Computed with LDA (CP2K 2026.2): density of states near the Fermi level and net spin moment per atom for 8 sheets that contain selenium. Relaxation was done separately, with PBE+D3(BJ).

```
crystal            form  DOS within 0.2 eV of the Fermi level (states/eV per atom)  net moment per atom (μB)
VSnSeS3    single layer                                                        0.5                       0.1
VSnSe2S2   single layer                                                        0.5                       0.1
VSnSe4     single layer                                                        0.5                       0.1
YMoSe3         2 layers                                                        0.9                       0.0
Mn4TeSe3   single layer                                                        0.5                       0.7
VSn2Se3S3  single layer                                                        0.3                       0.1
ZrVTe2Se2  single layer                                                        0.6                       0.2
VSeS       single layer                                                        0.6                       0.3
```

In this set, the net spin moment per atom shows no clear trend with the density of states near the Fermi level. Split the table: the 4 crystals that contain tin average 0.1 μB in net spin moment per atom, the others 0.3 μB.